Crystals that contain arsenic: density, shear modulus and elastic constant C44

The density, shear modulus and elastic constant C44 given here for 7 crystals that contain arsenic are computed values. They come from r2SCAN calculations carried out with the unnamed code.

```
crystal,structure,density (g/cm³),shear modulus (GPa),C44 (GPa)
NaMgAs,P4/nmm,2.957,22.71,17
Ga3As2P,P3m1,4.932,50.89,45
AlGa2As3,I-4m2,4.748,46.68,59
PtAs2,Pa-3,10.557,99.18,81
GaAlAs2,P-4m2,4.484,46.14,59
TiAs,rock salt,5.892,72.93,50
In3BAs2P2,R3m,5.008,30.97,30
```

- Sorting by shear modulus roughly sorts the crystals by density as well. Where the shear modulus is higher, the density is usually higher.
- AlGa2As3 and In3BAs2P2 run against this trend. AlGa2As3 has the higher shear modulus (46.68 GPa against 30.97 GPa). Yet its density is lower, at 4.748 g/cm³ against 5.008 g/cm³.
- Of all crystals listed, PtAs2 has the highest density (10.557 g/cm³). NaMgAs has the lowest density (2.957 g/cm³).